## Calculated maximum zone-centre phonon frequency without LO shift, minimum optical phonon frequency, volume per atom and density for crystals that contain hafnium

The table below lists the maximum zone-centre phonon frequency without LO shift, minimum optical phonon frequency, volume per atom and density of 9 crystals that contain hafnium, calculated with MACE-MPA-0 in MACE.

```
crystal    structure  max. phonon at Γ, no LO shift (cm⁻¹)  min. optical phonon at Γ (cm⁻¹)  volume per atom (Å³)  density (g/cm³)
HfNb3S8         Cmmm                                 367.8                            60.29                  21.0             4.70
HfMoP2         P-3m1                                 380.8                           131.57                  15.7             8.92
HfTi2N3       I4/mmm                                 561.1                           134.15                  10.4             8.38
Hf5Al2C3        R-3m                                 574.3                            45.90                  15.8            10.32
HfVO4          I-4m2                                 586.0                          -172.90                  12.8             6.32
Hf2TiTaO8      P-4m2                                 689.6                          -130.02                  10.9             9.09
ZrHfVN3         Imm2                                 750.0                           107.27                  11.2             8.96
Ca2HfSnO6       Amm2                                 770.7                          -151.71                  13.9             5.65
HfZn3SnO7       I4mm                                 808.3                          -244.58                  13.1             6.42
```

Of all entries, HfZn3SnO7 has the highest maximum zone-centre phonon frequency without LO shift, at 808.3 cm⁻¹, while HfNb3S8 has the lowest maximum zone-centre phonon frequency without LO shift, at 367.8 cm⁻¹. Where a crystal has a higher maximum zone-centre phonon frequency without LO shift than another, its minimum optical phonon frequency is in most cases lower. Exceptions exist, such as HfTi2N3 compared with HfNb3S8. The maximum zone-centre phonon frequency without LO shift of HfTi2N3 (561.1 cm⁻¹) is higher than that of HfNb3S8 (367.8 cm⁻¹), but its minimum optical phonon frequency (134.15 cm⁻¹) is higher than 60.29 cm⁻¹. A mean maximum zone-centre phonon frequency without LO shift of 713.6 cm⁻¹ is obtained for the 4 crystals that contain oxygen, compared with 526.8 cm⁻¹ for the others. For the phonon frequencies in the table, the convention is followed that imaginary values are given as negative. An imaginary frequency shows that this form of the structure is not stable.